The data set covers 8 films that contain oxygen. For each of them it gives the minimum direct gap and surface energy, calculated with revPBE using SIESTA.

| crystal | crystal structure | film | minimum direct gap (eV) | surface energy (J/m²) |
|---|---|---|---|---|
| NaBiO2(001) | C2/c | 9.6 Å | 1.76 | 0.284 |
| Nb2O5(100) | C2/m | 12.9 Å | 2.17 | 0.558 |
| TiO2(100) | C2/m | 11.7 Å | 2.92 | 0.594 |
| Ta2O5(010) | Pmmn | 6.6 Å | 2.83 | 0.595 |
| YTaO4(100) | I-4m2 | 6.0 Å | 1.96 | 0.765 |
| In2O3(0001) | R-3c | 7.4 Å | 1.61 | 0.892 |
| HfGeO4(10-10) | P6_3mc | 5.2 Å | 1.24 | 1.057 |
| HfO2(100) | P4_2/nmc | 9.0 Å | 3.39 | 1.363 |

Sorting the entries by surface energy does not put them in any recognisable order of minimum direct gap. At the top end of the surface energy range stands HfO2(100) with 1.363 J/m². The bottom end is NaBiO2(001) with 0.284 J/m².